Here are 12 crystals that contain lead with their minimum direct gaps, calculated with G0W0@PBE using ABINIT. Relaxation of the structures was done earlier, with rev-vdW-DF2. As for the mean atomic mass, that is taken from the formula rather than calculated.

| crystal | mean atomic mass (u) | minimum direct gap (eV) |
|---|---|---|
| PbI2 (CdI2 type) | 153.67 | 3.07 |
| PbI2 (Cmce) | 153.67 | 3.15 |
| PbI2 (P6_3mc) | 153.67 | 3.11 |
| PbIBr (P3m1) | 138.00 | 3.39 |
| PbBr2 (Cmce) | 122.34 | 3.74 |
| PbBr2 (CdI2 type) | 122.34 | 3.64 |
| PbBr2 (P6_3mc) | 122.34 | 3.71 |
| PbCl2 (CdI2 type) | 92.70 | 4.60 |
| PbCl2 (Cmce) | 92.70 | 4.72 |
| PbCl2 (P6_3mc) | 92.70 | 4.72 |
| SnPbCl4 (C2/m) | 77.95 | 4.21 |
| PbZrO3 (P4mm) | 69.28 | 3.28 |

On the whole, the mean atomic mass falls as the minimum direct gap rises in this table. Compare PbBr2 (Cmce) with PbZrO3. The minimum direct gap of PbBr2 (Cmce) is larger (3.74 eV against 3.28 eV), and still its mean atomic mass of 122.34 u is higher than that of PbZrO3, which is 69.28 u.